**Crystals that contain zinc: formation energy, density and effective hole mass**

The following table gives calculated values of formation energy, density and effective hole mass for 13 crystals that contain zinc. All calculations used r2SCAN+SOC and were run in the unnamed plane-wave code.

| crystal | structure | formation energy (eV/atom) | density (g/cm³) | hole mass (mₑ) |
|---|---|---|---|---|
| ZnAlPSe | R3m | −0.788 | 3.91 | 0.334 |
| ZnSiSbAs | I2_12_12_1 | −0.115 | 4.94 | 0.136 |
| ZnPbSeS | R3m | −0.576 | 5.62 | 0.587 |
| ZnWN2 | P6_3/mmc | −0.394 | 11.72 | 0.666 |
| ZnCdHgSe3 | P3m1 | −0.601 | 6.34 | 0.097 |
| ZnCd2HgSe4 | Cm | −0.643 | 6.13 | 0.174 |
| ZnHg2Te3 | C2 | −0.258 | 7.64 | 0.510 |
| ZnHgSe2 | Cm | −0.539 | 6.82 | 0.105 |
| ZnCu2SiSeS3 | Cm | −0.636 | 4.41 | 0.587 |
| ZnAlSbSe | R3m | −0.526 | 4.64 | 0.199 |
| ZnBeTe2 | I-42d | −0.498 | 5.38 | 0.248 |
| Zn3In3As2PTe3 | Cm | −0.464 | 5.44 | 0.162 |
| MgZnSi2Sb2As2 | C2 | −0.169 | 4.39 | 0.162 |

Knowing the formation energy of a crystal in this table says little about its effective hole mass. Averaged over the 3 crystals that contain arsenic, the effective hole mass is 0.153 mₑ, compared with 0.351 mₑ for the remaining crystals.

Compare ZnCd2HgSe4 and ZnCu2SiSeS3. Their formation energies are close (−0.643 eV/atom and −0.636 eV/atom), while their effective hole masses are not (0.174 mₑ and 0.587 mₑ). The effective hole mass ranges from 0.097 mₑ for ZnCdHgSe3 to 0.666 mₑ for ZnWN2.